**Change in volume per atom and density of states near the Fermi level across a set of point defects in crystals that contain cadmium**

Below are change in volume per atom and density of states near the Fermi level for 10 point defects in crystals that contain cadmium. Every value is a calculated result. The calculations used PBEsol and were run in GPAW 26.7.0.

| crystal | crystal structure | defect | change in volume (%) | DOS within 0.4 eV of the Fermi level (states/eV per atom) |
|---|---|---|---|---|
| Cd2SnTeSe2 | P3m1 | As-doped, cell of 24 atoms | -0.9 | 0.197 |
| Cd3Ag3Sn2 | Pmm2 | 25% Ga | -3.4 | 0.320 |
| Cd | hcp | 6.25% Li | -1.3 | 0.281 |
| CaCd3O4 | P4/mmm | 16.7% Sb | 4.7 | 0.118 |
| Li6Tl5Cd | P3m1 | 16.7% Al | 1.0 | 0.325 |
| LiCdSn | P6_3/mmc | 8.33% Zn | -1.1 | 0.286 |
| LiCd | Fd-3m | 6.25% Hg | -0.3 | 0.330 |
| CdCuGe | Ima2 | Bi-doped, cell of 24 atoms | 3.0 | 0.350 |
| CdSnSe2 | P4/mmm | Sb-doped, cell of 32 atoms | 1.3 | 0.205 |
| SrCd | CsCl type | 25% In | 0.2 | 0.650 |

Of all crystals in the table, SrCd with 25% In has the highest density of states near the Fermi level, with 0.650 states/eV per atom. CaCd3O4 with 16.7% Sb has the lowest, with 0.118 states/eV per atom. Knowing the change in volume per atom of a crystal in this table says little about its density of states near the Fermi level.